# Films with (110) faces compared by density of states near the Fermi level and work function

We calculated the density of states near the Fermi level and work function for 13 films with (110) faces, using PBE in PySCF 2.15.1, and collected the results in the table that follows. The starting point is a set of structures relaxed with PBEsol, a different method from the one behind these results.

```
crystal      crystal structure                     film  DOS within 0.2 eV of the Fermi level (states/eV per atom)  work function (eV)
LaSb(110)            rock salt                   11.4 Å                                                       0.39                 3.6
NbC(110)             rock salt                   12.6 Å                                                       0.44                 3.9
Ag2Au7(110)                  –  13 Å, Ag at the surface                                                       0.27                 4.2
Ta2Au(110)                   –  14 Å, Au at the surface                                                       1.00                 4.4
AgW2(110)                    –  13 Å, Ag at the surface                                                       0.63                 4.4
TiOs(110)            CsCl type                    6.5 Å                                                       0.82                 4.6
HfW(110)             CsCl type                    7.0 Å                                                       1.34                 4.6
W(110)                     bcc                    8.9 Å                                                       0.73                 4.9
Ta(110)                      –  14 Å, Ta at the surface                                                       1.24                 5.0
RuSi(110)            CsCl type                   12.4 Å                                                       0.28                 5.1
Au7Pt2(110)                  –  13 Å, Pt at the surface                                                       0.59                 5.2
Au(110)                    bcc                    4.6 Å                                                       0.31                 5.3
IrRu(110)               P4/mmm                    7.6 Å                                                       1.15                 5.3
```

Of all the crystals here, the density of states near the Fermi level is highest for HfW(110) (1.34 states/eV per atom) and lowest for Ag2Au7(110) (0.27 states/eV per atom). In this table the density of states near the Fermi level and the work function don't show any clear relation to each other.